For 13 crystals of space group F-43m that contain tin the density and formation energy were computed with PET-MAD-S 1.6, using UPET 0.3.1, and the results are listed below. The mean atomic mass is listed for reference. It is fixed by the formula rather than computed.

| crystal | mean atomic mass (u) | density (g/cm³) | formation energy (eV/atom) |
|---|---|---|---|
| Mg2CuSn | 57.7 | 5.06 | 0.07 |
| LiMgAgSn | 64.5 | 5.75 | −0.27 |
| LiMgPdSn | 64.1 | 6.33 | −0.60 |
| Na2HgSn | 91.3 | 6.41 | −0.26 |
| Sc2AuSn | 101.4 | 8.05 | −0.25 |
| Cu2AgSn | 88.4 | 9.28 | 0.17 |
| LiCdAuSn | 108.8 | 9.50 | −0.27 |
| Cu4PdSn | 79.9 | 9.74 | −0.06 |
| LiCdPtSn | 108.3 | 10.40 | −0.52 |
| Ag2HgSn | 133.8 | 10.49 | 0.16 |
| Cu4AuSn | 95.0 | 11.14 | 0.04 |
| Ag2AuSn | 132.9 | 11.62 | 0.03 |
| AgAu2Sn | 155.1 | 13.42 | 0.07 |

On the whole, the density rises along with the mean atomic mass: where the mean atomic mass is higher, the density is usually higher too. The trend does not hold everywhere. Sc2AuSn has a higher mean atomic mass than Cu4PdSn (101.4 u vs. 79.9 u), and still its density (8.05 g/cm³) is lower than that of Cu4PdSn (9.74 g/cm³).

Heavier atoms do not make Sc2AuSn denser here, because they take up more room than those of Cu4PdSn: 20.924 Å³ per atom against 13.623 Å³. Density is mean atomic mass over volume per atom, and in this case the larger volume wins out. Another exception shows up when LiCdAuSn is compared with Cu4AuSn. The mean atomic mass of LiCdAuSn is higher, 108.8 u against 95.0 u, yet its density is lower: 9.50 g/cm³ for LiCdAuSn and 11.14 g/cm³ for Cu4AuSn. The atoms of LiCdAuSn are heavier than those of Cu4AuSn, yet LiCdAuSn is the less dense of the two. The reason is that they take up more room: the volume per atom is 19.015 Å³ for LiCdAuSn against 14.158 Å³ for Cu4AuSn. Since density is mean atomic mass over volume per atom, the extra volume outweighs the extra mass.